For this exercise we take 8 crystals of space group P23 and tabulate their density, band gap and lattice parameter a. Every value was calculated with r2SCAN, using VASP 6.6.1.

```
crystal    density (g/cm³)  band gap (eV)  a (Å)
Li6AsPO8               2.9           5.39  5.397
Na6AsPO8               2.9           4.15  5.957
Na6SbAsO8              3.3           3.30  6.122
Cu6AsPO8               5.8           0.00  5.620
Ag6AsPO8               6.5           0.26  6.083
Ag6SbAsO8              6.7           0.00  6.212
Au6AsPO8              10.2           0.00  6.127
Au6SbAsO8             10.6           0.00  6.171
```

The band gap and the density broadly move in opposite directions: the crystals with a larger band gap are, for the most part, those with a lower density. This does not hold for every pair. Although the band gap of Ag6AsPO8 (0.26 eV) is larger than that of Cu6AsPO8 (0.00 eV), the density of Ag6AsPO8 is higher: 6.5 g/cm³ against 5.8 g/cm³. A tidy trend appears in Cu6AsPO8 5.8 g/cm³, Ag6AsPO8 6.5 g/cm³, Au6AsPO8 10.2 g/cm³, where the density goes up with each step down the group.

We cannot tell from such calculations whether every crystal here can be made, and some are known only on paper.